Calculations with CP2K at the PBE level furnish the Debye temperature, Poisson's ratio and mean nearest-neighbour distance of the 19 crystals of two elements collected in the following table.

| crystal | structure | elastic Debye temperature (K) | Poisson's ratio | mean nearest-neighbour distance (Å) |
|---|---|---|---|---|
| FeP2 | Pnnm | 774.71 | 0.161 | 2.25 |
| ZnCl2 | I-42d | 157.99 | 0.182 | 2.31 |
| SiGe | R-3m | 449.23 | 0.196 | 2.39 |
| SiSn | zinc blende | 317.98 | 0.217 | 2.64 |
| RuSb2 | Pnnm | 351.77 | 0.220 | 2.67 |
| Si2Sn | I-4m2 | 379.35 | 0.221 | 2.52 |
| GeSn | wurtzite | 249.12 | 0.234 | 2.69 |
| WS2 | Fd-3m | 322.49 | 0.235 | 2.43 |
| SiGe | Imm2 | 396.72 | 0.240 | 2.40 |
| BaSi2 | P4_332 | 318.65 | 0.240 | 2.77 |
| NbAs | NiAs type | 430.76 | 0.255 | 2.64 |
| Si3Sn | Fmm2 | 374.72 | 0.257 | 2.43 |
| Co3Mo | Cu3Au type | 562.77 | 0.265 | 2.54 |
| InSb | zinc blende | 189.25 | 0.276 | 2.88 |
| ZnTe | zinc blende | 219.58 | 0.282 | 2.68 |
| InSb | wurtzite | 187.36 | 0.282 | 2.88 |
| LaS | rock salt | 291.92 | 0.305 | 2.95 |
| VRu | CsCl type | 414.61 | 0.354 | 2.61 |
| Cd3Pd | Cu3Au type | 197.42 | 0.368 | 3.02 |

The extremes of Poisson's ratio are found in Cd3Pd (0.368) and FeP2 (0.161). There is a general tendency for the Poisson's ratio to be higher in those crystals whose mean nearest-neighbour distance is larger. The tendency does not hold for RuSb2 and Si3Sn. Although the mean nearest-neighbour distance of RuSb2 is larger (2.67 Å as against 2.43 Å), its Poisson's ratio of 0.220 is lower than the 0.257 of Si3Sn. A similar mean nearest-neighbour distance does not guarantee a similar Poisson's ratio: NbAs (2.64 Å) and VRu (2.61 Å) have Poisson's ratios of 0.255 and 0.354 respectively.